### Crystals that contain cadmium: maximum atomic spin moment and effective hole mass

For 8 crystals that contain cadmium we compute the maximum atomic spin moment and effective hole mass with PBEsol, using VASP 6.6.1, and collect the results in the table below.

```
crystal     structure  max. spin moment of an atom (μB)  hole mass (mₑ)
MnZnCd2Te4         Cm                              4.20            0.15
MnCd2Te3           Cm                              4.12            0.30
MnCdB4H16        Cmm2                              4.30            1.11
MnCdSeS            Cm                              4.10            1.12
Mn4ZnCdO8        F222                              3.48            2.20
CaMnCdO4         I4mm                              2.50            2.24
La2MnCdO6         R-3                              2.69            2.84
MnCdC2O6          R-3                              4.48            3.52
```

The maximum atomic spin moment does not follow the effective hole mass in any evident way here. For the 4 crystals that contain oxygen, the maximum atomic spin moment averages 3.29 μB. The remaining crystals average 4.18 μB.